## Computed density, minimum direct gap and mean nearest-neighbour distance in crystals of three elements

Below are 15 crystals of three elements. Their density, minimum direct gap and mean nearest-neighbour distance come from PBEsol calculations run in ABINIT 10.8.3. Mean atomic masses are given for comparison. They follow from the formula and are not an output of the calculations.

| crystal | structure | density (g/cm³) | mean atomic mass (u) | minimum direct gap (eV) | mean nearest-neighbour distance (Å) |
|---|---|---|---|---|---|
| PbTiO3 | cubic perovskite | 8.367 | 60.61 | 1.607 | 2.121 |
| ZrHfO4 | I-4m2 | 6.612 | 55.62 | 4.292 | 2.055 |
| GaInN2 | R3m | 6.573 | 53.14 | 0.163 | 1.995 |
| AlGa2N3 | P-3m1 | 6.365 | 34.74 | 2.535 | 2.074 |
| In2Si2O7 | C2/m | 4.998 | 36.16 | 2.880 | 1.720 |
| Sr3SbN | Pm-3m | 4.900 | 79.73 | 0.182 | 2.778 |
| GaIn2P3 | I-4m2 | 4.605 | 65.38 | 0.745 | 2.461 |
| Be4TeSe3 | P-43m | 4.584 | 50.07 | 1.850 | 2.261 |
| Sr3AsN | Pm-3m | 4.562 | 70.36 | 0.376 | 2.729 |
| Ge2N2O | Cmc2_1 | 4.534 | 37.85 | 2.921 | 1.790 |
| Rb2SnBr6 | Fm-3m | 4.240 | 85.45 | 1.130 | 2.871 |
| Zr3Si3N8 | P-6 | 4.135 | 33.57 | 2.064 | 1.831 |
| CsSnCl3 | cubic perovskite | 3.520 | 71.59 | 0.599 | 2.993 |
| Sc2AlN3 | P3m1 | 3.379 | 26.49 | 2.803 | 1.994 |
| AlBP2 | R3m | 2.617 | 24.93 | 1.449 | 2.076 |

The mean nearest-neighbour distance and the minimum direct gap tend to run against each other. A larger mean nearest-neighbour distance usually comes with a smaller minimum direct gap. Compare Be4TeSe3 and GaInN2: the mean nearest-neighbour distance is 2.261 Å for Be4TeSe3 and 1.995 Å for GaInN2, while the minimum direct gap is 1.850 eV and 0.163 eV. So here the larger mean nearest-neighbour distance goes with the larger minimum direct gap. ZrHfO4 and Zr3Si3N8 also go against the trend. ZrHfO4 has the larger mean nearest-neighbour distance (2.055 Å against 1.831 Å), yet its minimum direct gap is larger (4.292 eV against 2.064 eV). Compare GaInN2 and Sc2AlN3. Their mean nearest-neighbour distances nearly match (1.995 Å against 1.994 Å), while their minimum direct gaps are clearly apart (0.163 eV against 2.803 eV).